This table lists 8 point defects in crystals that contain antimony with their outward shift of the neighbours and defect formation energy. All values were calculated with r2SCAN in the unnamed code.

```
crystal      crystal structure                                                defect  mean outward shift of neighbours (Å)  defect formation energy (eV)
GaIn2Sb3                  P3m1            In vacancy (site 1 of 2), cell of 23 atoms                                -0.337                          2.66
La4BiSb3                 Pm-3m  La vacancy (next to 2 Bi and 4 Sb), cell of 31 atoms                                 0.029                          5.85
Ca3Ag3SbAs2              P-62m                          Ca vacancy, cell of 26 atoms                                -0.049                          3.49
Ga3In3SbAs5               P3m1            Ga vacancy (site 1 of 3), cell of 35 atoms                                -0.093                          3.43
BaMn2Sb2                I4/mmm                          Sb vacancy, cell of 24 atoms                                -0.292                          2.97
In2SbAs                  P-4m2                   Sb-on-As antisite, cell of 32 atoms                                 0.128                          0.30
In3SbAsP                  Imm2                           P vacancy, cell of 29 atoms                                -0.278                          2.76
Mg3Sb2                   P-3m1            Mg vacancy (6-fold site), cell of 44 atoms                                 0.013                          1.36
```

In this table, defect formation energy and outward shift of the neighbours show no clear relation. All defects are taken as neutral. Their energies refer to exchange of atoms with the pure elements.